Calculations with VASP 6.6.1 at the PBEsol level furnish the Fermi velocity, net spin moment per atom and lattice parameter a of the 7 crystals with the Heusler structure collected in the following table. The mean atomic mass depends only on the formula and is therefore not a calculated quantity.

| crystal | mean Fermi velocity (×10⁵ m/s) | mean atomic mass (u) | net moment per atom (μB) | a (Å) |
|---|---|---|---|---|
| V2MnSi | 2.383 | 46.23 | 0.0 | 5.777 |
| LaCeMg2 | 1.133 | 81.91 | 0.2 | 7.697 |
| Ni2MoSn | 2.287 | 83.01 | 0.3 | 6.052 |
| AgPd2Ru | 2.250 | 105.44 | 0.6 | 6.228 |
| CrCo2Ge | 1.916 | 60.62 | 1.0 | 5.658 |
| LiMnPd2 | 6.394 | 68.68 | 1.1 | 6.014 |
| FeCoPd2 | 2.158 | 81.90 | 1.4 | 5.946 |

Of the crystals in the table, LiMnPd2 has the highest Fermi velocity, at 6.394 ×10⁵ m/s, and LaCeMg2 the lowest, at 1.133 ×10⁵ m/s. No evident connection between the mean atomic mass and the Fermi velocity emerges from these values.